Comparing crystals that contain tungsten by formation energy, density and volume per atom

Here we look at 14 crystals that contain tungsten. For each one, the table gives the formation energy, density and volume per atom as calculated with r2SCAN+rVV10 using the unnamed code.

\begin{tabular}{lrrrr}
\hline
crystal & structure & formation energy (eV/atom) & density (g/cm³) & volume per atom (Å³) \\
\hline
TiV4RuW2O20 & Pm & -2.2307 & 4.1 & 14.99 \\
Na4WMoO8 & F-43m & -2.3081 & 4.5 & 13.13 \\
Li2TiWO6 & P4/m & -2.6008 & 5.4 & 10.48 \\
W2MoO9 & Cmmm & -2.1716 & 5.7 & 14.84 \\
Zr2VWO8 & Cmmm & -3.0378 & 6.3 & 11.95 \\
Ag2WSe4 & I-42m & -0.2304 & 6.4 & 26.60 \\
NbWSe3S & Pmm2 & -0.8819 & 7.3 & 20.80 \\
NbWSe4 & P-6m2 & -0.7860 & 7.6 & 21.44 \\
AlWO4 & C2/m & -2.7596 & 7.7 & 9.84 \\
WMoSe4 & Pmma & -0.6871 & 8.0 & 20.67 \\
Hf2VWO8 & Cmmm & -3.0751 & 8.5 & 11.78 \\
TaW3Te4Se4 & P3m1 & -0.3881 & 9.2 & 23.49 \\
Re2W2Te7Se & P3m1 & 0.0225 & 9.4 & 25.25 \\
Cu4W & I4/m & 0.4009 & 11.9 & 12.26 \\
\hline
\end{tabular}

Next, compare formation energy and volume per atom. In this table, a higher formation energy usually goes along with a larger volume per atom. Exceptions do occur, such as Cu4W compared with NbWSe3S. With 0.4009 eV/atom against -0.8819 eV/atom, Cu4W has the higher formation energy, but its volume per atom (12.26 Å³) is smaller than that of NbWSe3S (20.80 Å³). Here is another way to group the data. Taking only the 6 crystals that contain selenium, the mean volume per atom is 23.04 Å³. All the others give 12.41 Å³. The largest volume per atom belongs to Ag2WSe4, at 26.60 Å³. At the other end sits AlWO4, whose volume per atom of 9.84 Å³ is the smallest in the table.